Results for crystals that contain lead: formation energy and density of states near the Fermi level

The table lists the formation energy and density of states near the Fermi level of 14 crystals that contain lead, calculated with PBE in GPAW.

```
crystal     structure  formation energy (eV/atom)  DOS within 0.2 eV of the Fermi level (states/eV per atom)
Ge3Pb           P-6m2                       0.168                                                        0.2
AlPbAsSe       P4/mmm                      -0.173                                                        0.2
GePb2C            R3m                       0.966                                                        0.3
ZrNbPb2O6        P4mm                      -2.211                                                        0.3
LiCuPb       P6_3/mmc                      -0.104                                                        0.3
HfNbPb2O6      P4/mmm                      -2.208                                                        0.4
SnPbBiAs          R3m                       0.148                                                        0.4
Mn2NiAuPb2        R3m                       0.179                                                        0.5
NiHgPb4          I422                       0.114                                                        0.5
CdOs4PbB4        Cmmm                       0.296                                                        0.5
ZrCuPb2        P4/nmm                      -0.042                                                        0.5
CdFe4PbB4        Cmmm                       0.014                                                        0.6
HfTi2PbS6      P4/mmm                      -0.739                                                        0.6
Zr4Hf3Pb         Pmm2                      -0.026                                                        1.0
```

Across these crystals, knowing the formation energy tells little about the density of states near the Fermi level. GePb2C has the highest formation energy in the table, at 0.966 eV/atom, and ZrNbPb2O6 the lowest, at -2.211 eV/atom.